**Table: longitudinal speed of sound and elastic constant C11 of crystals of space group R-3m that contain selenium**

I've put the longitudinal speed of sound and elastic constant C11 of 10 crystals of space group R-3m that contain selenium into the table below. The figures come from PBEsol calculations run in the unnamed plane-wave code.

| crystal | longitudinal speed of sound (km/s) | C11 (GPa) |
|---|---|---|
| Mg2SeS | 6.21 | 135.59 |
| Sc2AsSe | 5.69 | 163.24 |
| Ge2SeS | 5.10 | 132.60 |
| Ge8Te4SeS3 | 4.57 | 119.61 |
| NaAsSe2 | 4.17 | 95.80 |
| Sn2SeS3 | 3.93 | 74.67 |
| Cd2TeSe | 3.64 | 92.99 |
| SnPb6Se7 | 3.42 | 92.57 |
| Pb8Te4SeS3 | 3.30 | 88.09 |
| NaBiSe2 | 3.30 | 77.84 |

In most cases a higher longitudinal speed of sound goes with a higher elastic constant C11, although there are exceptions. There are exceptions, such as Sn2SeS3 compared with SnPb6Se7. The longitudinal speed of sound is higher for Sn2SeS3, at 3.93 km/s rather than 3.42 km/s, and yet the elastic constant C11 is lower, at 74.67 GPa rather than 92.57 GPa.